# Crystals of space group I4/m: elastic constant C12, maximum zone-centre phonon frequency without LO shift and Debye temperature

For this comparison I took 8 crystals of space group I4/m and calculated their elastic constant C12, maximum zone-centre phonon frequency without LO shift and Debye temperature with MACE-MPA-0, using MACE.

| crystal | C12 (GPa) | max. phonon at Γ, no LO shift (cm⁻¹) | elastic Debye temperature (K) |
|---|---|---|---|
| ZrTi4N5 | 147 | 589 | 745 |
| Hf5CN4 | 175 | 545 | 505 |
| Ni4Re | 179 | 263 | 471 |
| Mg4ZnSe5 | 37 | 214 | 360 |
| Sr2TiRuS6 | 59 | 381 | 329 |
| BaPt4Si4 | 98 | 370 | 301 |
| Sr2TiIrS6 | 63 | 387 | 301 |
| Sr5TeSe4 | 20 | 154 | 248 |

If I sort the table by Debye temperature, ZrTi4N5 comes out on top at 745 K and Sr5TeSe4 at the bottom at 248 K. The elastic constant C12 and the Debye temperature largely move in step: the higher the one, the higher the other, as a rule. BaPt4Si4 and Mg4ZnSe5 break the pattern. With 98 GPa, BaPt4Si4 has the higher elastic constant C12 (against 37 GPa for Mg4ZnSe5), while its Debye temperature of 301 K is lower than the 360 K of Mg4ZnSe5. A second exception involves Ni4Re and ZrTi4N5: Ni4Re has the higher elastic constant C12 (179 GPa against 147 GPa), yet its Debye temperature of 471 K is lower than the 745 K of ZrTi4N5. Averaging the Debye temperature gives 293 K for the 3 crystals that contain strontium and 476 K for all the others.